Here are the maximum zone-centre phonon frequency without LO shift, minimum optical phonon frequency and volume per atom for 10 crystals that contain iron. All values were calculated with CHGNet 0.3.0, using the chgnet package.

| crystal | structure | max. phonon at Γ, no LO shift (cm⁻¹) | min. optical phonon at Γ (cm⁻¹) | volume per atom (Å³) |
|---|---|---|---|---|
| MnFe | P4/mmm | 160.7 | 138 | 10.55 |
| Sc2FeRuO6 | R3 | 482.0 | 138 | 11.39 |
| FeNi | P4/mmm | 154.8 | 129 | 11.19 |
| Fe3TeO6 | R3 | 583.8 | 91 | 11.77 |
| MnFe | CsCl type | 98.5 | 91 | 10.90 |
| Ti2FeRuO6 | R3 | 466.2 | 73 | 10.76 |
| Fe2RuBiO6 | R3 | 572.5 | 70 | 12.17 |
| Sr3FeTeO7 | I4mm | 535.4 | 49 | 14.62 |
| FeRuSb2O6 | R3 | 556.7 | −58 | 13.69 |
| La2MnFeO6 | P4/mmm | 563.0 | −118 | 12.28 |

The maximum zone-centre phonon frequency without LO shift ranges from 98.5 cm⁻¹ for MnFe (CsCl type) to 583.8 cm⁻¹ for Fe3TeO6. Looking down the columns, the crystals with the higher maximum zone-centre phonon frequency without LO shift usually also have the larger volume per atom.

Compare Fe3TeO6 and Sr3FeTeO7: the maximum zone-centre phonon frequency without LO shift is higher for Fe3TeO6 (583.8 cm⁻¹, against 535.4 cm⁻¹), but the volume per atom is smaller (11.77 Å³, against 14.62 Å³). A further case is MnFe (P4/mmm) compared with MnFe (CsCl type). Their maximum zone-centre phonon frequency without LO shift values are 160.7 cm⁻¹ and 98.5 cm⁻¹, so the higher maximum zone-centre phonon frequency without LO shift belongs to MnFe (P4/mmm), while their volume per atom values are 10.55 Å³ and 10.90 Å³, which means the volume per atom of MnFe (P4/mmm) is smaller. For the 7 crystals that contain oxygen, the average maximum zone-centre phonon frequency without LO shift is 537.1 cm⁻¹. For all the others it is 138.0 cm⁻¹.

The table lists imaginary phonon frequencies as negative numbers. Any such entry shows that the crystal is not stable in the structure used.